### Table of minimum direct gaps: crystals of space group P6_3/mmc

This table holds calculated minimum direct gaps for 9 crystals of space group P6_3/mmc. The calculations were done in GPAW at the HSE06@PBE level. All structures come from a preceding relaxation carried out with r2SCAN+rVV10. One column, the mean atomic mass, comes from the formula rather than from the calculations.

| crystal | mean atomic mass (u) | minimum direct gap (eV) |
|---|---|---|
| BN | 12.4 | 4.854 |
| AlN | 20.5 | 3.897 |
| GaN | 41.9 | 2.892 |
| WO2 | 71.9 | 2.321 |
| WS2 | 82.7 | 2.264 |
| MoSe2 | 84.6 | 1.848 |
| WSe2 | 113.9 | 1.955 |
| MoTe2 | 117.0 | 1.407 |
| WTe2 | 146.3 | 1.338 |

Of the crystals in the table, BN has the largest minimum direct gap (4.854 eV) and WTe2 the smallest (1.338 eV). There is a tendency for the mean atomic mass to be lower when the minimum direct gap is larger. One exception is WSe2. Its minimum direct gap is larger than that of MoSe2 (1.955 eV against 1.848 eV), and still its mean atomic mass, at 113.9 u, is higher than that of MoSe2, at 84.6 u. The mean minimum direct gap is 3.881 eV for the 3 crystals that contain nitrogen and 1.856 eV for all others. The series WO2 2.321 eV, WS2 2.264 eV, WSe2 1.955 eV, WTe2 1.338 eV replaces one element by the next heavier member of its group each time. The minimum direct gap drops with every replacement.